**Calculated volume per atom and density of states near the Fermi level for crystals that contain indium**

The table lists 10 crystals that contain indium with their volume per atom and density of states near the Fermi level, calculated with WC in SIESTA 5.4.2. Whether every crystal listed here can actually be made is not settled by these calculations, and some are purely hypothetical.

| crystal | volume per atom (Å³) | DOS within 0.2 eV of the Fermi level (states/eV per atom) |
|---|---|---|
| InNi2CuSb (P3m1) | 15.811 | 0.37 |
| GaInTe3 (C2/m) | 30.846 | 0.20 |
| Al2In2As3N (Pm) | 21.533 | 0.08 |
| In2Co2NiAu (P3m1) | 14.551 | 0.88 |
| InCu (R-3m) | 17.524 | 0.36 |
| In3Ag2Au (Amm2) | 20.192 | 0.29 |
| LaZn2InAs (P4/nmm) | 21.460 | 0.35 |
| GaIn2SbAs2 (P3m1) | 28.871 | 0.08 |
| In4Sb3N (P-4m2) | 29.118 | 0.21 |
| InBAsP (R3m) | 18.116 | 0.32 |

Crystals with a larger volume per atom mostly have a lower density of states near the Fermi level. In4Sb3N and Al2In2As3N go against this tendency: In4Sb3N has the larger volume per atom (29.118 Å³ against 21.533 Å³), yet its density of states near the Fermi level, 0.21 states/eV per atom, is higher than that of Al2In2As3N, 0.08 states/eV per atom.